# Gap between filled and empty levels and defect formation energy of point defects in crystals that contain indium

This table reports calculated gap between filled and empty levels and defect formation energy for 15 point defects in crystals that contain indium. The calculations were made with r2SCAN in GPAW.

| crystal | crystal structure | defect | gap between filled and empty levels (eV) | defect formation energy (eV) |
|---|---|---|---|---|
| InB4Sb4P | I-4 | Sb interstitial, cell of 31 atoms | 0.0 | 5.325 |
| In2O3 | Ia-3 | In vacancy (site 1 of 2), cell of 39 atoms | 0.0 | 10.008 |
| AlIn2AsP2 | Imm2 | As vacancy, cell of 29 atoms | 0.0 | 3.859 |
| In3SbAsP | Pm | P-on-As antisite (site 2 of 2), cell of 24 atoms | 0.0 | 0.134 |
| Ga5InAs6 | Cm | As vacancy (site 4 of 6), cell of 23 atoms | 0.0 | 3.546 |
| YV2InO8 | I-4 | V vacancy (site 2 of 2), cell of 23 atoms | 0.0 | 15.939 |
| In2CdSe4 | I-4 | Cd interstitial, cell of 36 atoms | 0.0 | 1.611 |
| Ga2In3As5 | R3m | Ga-on-In antisite (site 2 of 3), cell of 30 atoms | 0.1 | -0.142 |
| InAlN2 | P3m1 | In vacancy (site 1 of 3), cell of 35 atoms | 0.3 | 5.858 |
| In2AsP | R3m | As-on-P antisite, cell of 28 atoms | 0.5 | -0.036 |
| Al2In4SbAs5 | Cm | Sb-on-As antisite (site 4 of 5), cell of 36 atoms | 0.6 | 0.618 |
| Al3InSb2AsP | Pmm2 | Al-on-In antisite, cell of 32 atoms | 0.9 | -0.343 |
| AlInAs2 | Pmn2_1 | Al-on-In antisite, cell of 32 atoms | 1.2 | -0.445 |
| Al2InSb3 | Imm2 | Al-on-In antisite, cell of 30 atoms | 1.3 | -0.013 |
| Sc2AlInN4 | Pmm2 | Al-on-In antisite, cell of 32 atoms | 1.6 | -2.848 |

The table shows a general trend of lower defect formation energies in crystals with larger gaps between filled and empty levels. The In vacancy in InAlN2 does not fit this tendency: its gap between filled and empty levels is larger than that of the P-on-As antisite in In3SbAsP (0.3 eV against 0.0 eV), yet its defect formation energy is higher (5.858 eV against 0.134 eV). Crystals that contain aluminium, of which there are 7, average 0.8 eV in gap between filled and empty levels, while the others average 0.1 eV. The defect energies are for neutral defects, with atoms exchanged with the pure elements.